# Formation energy, density and volume per atom for a set of crystals of three elements

The table lists the formation energy, density and volume per atom of 17 crystals of three elements, calculated with PET-OMat-S in UPET 0.3.1. The mean atomic mass in the table is fixed by the formula of each crystal, so no calculation is needed for it.

| crystal | structure | formation energy (eV/atom) | mean atomic mass (u) | density (g/cm³) | volume per atom (Å³) |
|---|---|---|---|---|---|
| YRhAs | I4_1md | -1.0684 | 88.9 | 7.29 | 20.25 |
| CsTaSe3 | P6_3mc | -1.0038 | 110.2 | 5.55 | 32.95 |
| Ti2Ta3C5 | C2/m | -0.7980 | 69.9 | 10.69 | 10.85 |
| K2MnTe2 | Ibam | -0.7850 | 77.7 | 3.44 | 37.53 |
| Zn2SeS | R3m | -0.7533 | 60.4 | 4.59 | 21.88 |
| Zn3HgS4 | P3m1 | -0.6169 | 65.6 | 5.01 | 21.76 |
| LiMgSb | P4/nmm | -0.5060 | 51.0 | 3.92 | 21.60 |
| Ag5AuCl6 | R3 | -0.4957 | 79.1 | 4.82 | 27.23 |
| PtSi3P2 | P1 | -0.4227 | 56.9 | 5.44 | 17.35 |
| NbAlFe2 | Heusler | -0.3679 | 57.9 | 7.42 | 12.96 |
| Sn4Te3S5 | R3m | -0.2611 | 84.8 | 4.98 | 28.27 |
| In3SbP2 | P3m1 | -0.1401 | 88.0 | 4.94 | 29.60 |
| AlCo2Cu2 | Imm2 | -0.0868 | 54.4 | 7.67 | 11.78 |
| TaAl4Co | R-3m | 0.0314 | 58.0 | 5.67 | 16.98 |
| Si2Ge3Sn3 | Pmm2 | 0.1056 | 78.8 | 4.77 | 27.42 |
| Si5GeC2 | Cmm2 | 0.2888 | 29.6 | 3.21 | 15.33 |
| GeSiC2 | C2/m | 0.7040 | 31.2 | 4.54 | 11.40 |

The volume per atom ranges from 10.85 Å³ for Ti2Ta3C5 to 37.53 Å³ for K2MnTe2. As a tendency, a higher mean atomic mass goes with a larger volume per atom. A few crystals may depart from it. An exception can be seen in Ti2Ta3C5 and LiMgSb. With a mean atomic mass of 69.9 u against 51.0 u, Ti2Ta3C5 has the higher mean atomic mass, and still its volume per atom is smaller: 10.85 Å³ against 21.60 Å³ for LiMgSb. The tendency is broken once more by YRhAs and K2MnTe2. For YRhAs we find a mean atomic mass of 88.9 u, and for K2MnTe2 one of 77.7 u, so YRhAs has the higher mean atomic mass. Its volume per atom, however, is 20.25 Å³ and therefore smaller than the 37.53 Å³ found for K2MnTe2. Among the crystals, 3 contain carbon. Their mean volume per atom is 12.53 Å³, while the other crystals have a mean of 23.40 Å³.